## Volume per atom, Poisson's ratio and transverse speed of sound of crystals of space group R3 that contain oxygen

This table gathers calculated volume per atom, Poisson's ratio and transverse speed of sound for 9 crystals of space group R3 that contain oxygen. The calculations were done in MACE 0.3.16 with MACE-MPA-0.

<table>
<tr><th>crystal</th><th>volume per atom (Å³)</th><th>Poisson's ratio</th><th>transverse speed of sound (km/s)</th></tr>
<tr><td>Li16TaNbP8O</td><td>16.0</td><td>0.25</td><td>3.47</td></tr>
<tr><td>Mg2HfGeO6</td><td>10.9</td><td>0.27</td><td>3.62</td></tr>
<tr><td>Y3AlO6</td><td>13.0</td><td>0.30</td><td>3.71</td></tr>
<tr><td>ScGaIn6O12</td><td>12.7</td><td>0.32</td><td>3.12</td></tr>
<tr><td>Y3InO6</td><td>14.6</td><td>0.32</td><td>3.23</td></tr>
<tr><td>GdGa3O6</td><td>11.1</td><td>0.33</td><td>2.94</td></tr>
<tr><td>HfTiAlCuO6</td><td>10.6</td><td>0.33</td><td>3.17</td></tr>
<tr><td>Zr4TeS3O4</td><td>16.3</td><td>0.35</td><td>2.70</td></tr>
<tr><td>Mn2CdSnO6</td><td>12.0</td><td>0.37</td><td>2.79</td></tr>
</table>

On the whole, the transverse speed of sound goes down as the Poisson's ratio goes up: where the Poisson's ratio is higher, the transverse speed of sound tends to be lower. The tendency does not hold everywhere. Compare Y3AlO6 and Li16TaNbP8O: the Poisson's ratio is 0.30 for Y3AlO6 and 0.25 for Li16TaNbP8O, while the transverse speed of sound is 3.71 km/s for Y3AlO6 and 3.47 km/s for Li16TaNbP8O, so the transverse speed of sound of Y3AlO6 is higher. Of the crystals in the table, Y3AlO6 has the highest transverse speed of sound, at 3.71 km/s, and Zr4TeS3O4 has the lowest transverse speed of sound, at 2.70 km/s.